## Crystals of space group P6_3mc that contain sulfur: elastic constant C12, shear modulus, elastic constant C11 and volume per atom

Listed below are 6 crystals of space group P6_3mc that contain sulfur with their elastic constant C12, shear modulus, elastic constant C11 and volume per atom. These are calculated values, obtained with PET-OMat-S in UPET.

```json
[
  {"crystal": "ZnS", "C12 (GPa)": 53.0, "shear modulus (GPa)": 34.5, "C11 (GPa)": 119, "volume per atom (Å³)": 20.215},
  {"crystal": "ZnBeS2", "C12 (GPa)": 50.1, "shear modulus (GPa)": 44.7, "C11 (GPa)": 135, "volume per atom (Å³)": 17.304},
  {"crystal": "MgHgS2", "C12 (GPa)": 44.8, "shear modulus (GPa)": 17.9, "C11 (GPa)": 78, "volume per atom (Å³)": 24.964},
  {"crystal": "CdS", "C12 (GPa)": 44.8, "shear modulus (GPa)": 18.0, "C11 (GPa)": 79, "volume per atom (Å³)": 26.151},
  {"crystal": "Zn2CdS3", "C12 (GPa)": 44.7, "shear modulus (GPa)": 26.1, "C11 (GPa)": 94, "volume per atom (Å³)": 22.112},
  {"crystal": "HgS", "C12 (GPa)": 40.3, "shear modulus (GPa)": 16.6, "C11 (GPa)": 71, "volume per atom (Å³)": 26.983}
]
```

Of the crystals in the table, ZnS has the highest elastic constant C12, at 53.0 GPa, and HgS has the lowest elastic constant C12, at 40.3 GPa. The shear modulus and the elastic constant C12 tend to rise together: crystals with a higher shear modulus mostly show a higher elastic constant C12. For Zn2CdS3 and MgHgS2 the tendency is reversed. The shear modulus is 26.1 GPa for Zn2CdS3 and 17.9 GPa for MgHgS2, while the elastic constant C12 is 44.7 GPa and 44.8 GPa, so that the elastic constant C12 of Zn2CdS3 is lower despite its higher shear modulus. The series ZnS 53.0 GPa, CdS 44.8 GPa, HgS 40.3 GPa varies a single element down its group, and the elastic constant C12 drops with each step. Of the crystals in the table, 3 contain zinc. Their mean elastic constant C12 is 49.3 GPa, while that of the others is 43.3 GPa.